For 12 crystals of three elements I calculated the band gaps with HSEsol, using VASP. The results are in the table. Structure relaxation was done earlier, with PBEsol. Unlike the other columns, the mean atomic mass follows directly from the formula.

| crystal | structure | band gap (eV) | mean atomic mass (u) |
|---|---|---|---|
| CaAuSb | P6_3/mmc | 0.00 | 119.6 |
| Sn2Sb2Se5 | Cm | 0.00 | 97.3 |
| TlBiCl4 | Cmmm | 2.22 | 92.5 |
| Ga3Sb2As | P3m1 | 0.00 | 87.9 |
| Sr2SeS | P4/mmm | 3.06 | 71.6 |
| BaCu2O2 | I4_1/amd | 2.57 | 59.3 |
| BaMg2P2 | P-3m1 | 1.75 | 49.6 |
| Cs2NiF6 | Fm-3m | 4.33 | 48.7 |
| CaSb2O6 | P-31m | 4.47 | 42.2 |
| YNbO4 | P2/c | 4.90 | 41.0 |
| AlCuO2 | R-3m | 3.49 | 30.6 |
| CaTiO3 | cubic perovskite | 3.29 | 27.2 |

The mean atomic mass is almost equal for BaMg2P2 and Cs2NiF6, 49.6 u against 48.7 u, yet the band gap differs clearly, 1.75 eV against 4.33 eV. As a rule in this table, a higher mean atomic mass goes together with a smaller band gap. An exception is CaSb2O6: its mean atomic mass is higher than that of CaTiO3 (42.2 u against 27.2 u), yet its band gap is larger (4.47 eV against 3.29 eV). I see the same break in the pattern for Sr2SeS compared with BaMg2P2. Sr2SeS has a higher mean atomic mass, 71.6 u to 49.6 u, while its band gap (3.06 eV) is larger than that of BaMg2P2 (1.75 eV). The 5 crystals that contain oxygen have a mean band gap of 3.74 eV, the others one of 1.62 eV.